The table lists 10 crystals of three elements. For each crystal it gives the band gap and effective electron mass. All values were calculated with PBEsol+D3(BJ) in SIESTA.

```
crystal          structure  band gap (eV)  electron mass (mₑ)
ZnCdCl4               C2/m           3.82               0.343
Mg5SeS4              I-4m2           3.01               0.239
Zn5Se2S3               R3m           1.82               0.154
Ga3AlAs4             I-42m           1.03               0.062
MgGeO3                C2/c           2.41               0.338
Zn2Al2O5          P6_3/mmc           2.29               0.306
LaAlO3    cubic perovskite           3.44               0.503
Si3Sn3N8                Pm           1.29               0.305
CaSO4                F-43m           5.49               0.523
CdH2O2               P-3m1           1.52               0.296
```

The band gap mostly grows with the effective electron mass. A few crystals may break this pattern. Compare Zn2Al2O5 with Mg5SeS4. The effective electron mass is larger for Zn2Al2O5, at 0.306 mₑ against 0.239 mₑ. The band gap of Zn2Al2O5, 2.29 eV, is nevertheless smaller than that of Mg5SeS4, 3.01 eV. Of all crystals here, CaSO4 has the largest band gap. Its value is 5.49 eV. The smallest band gap is that of Ga3AlAs4, at 1.03 eV.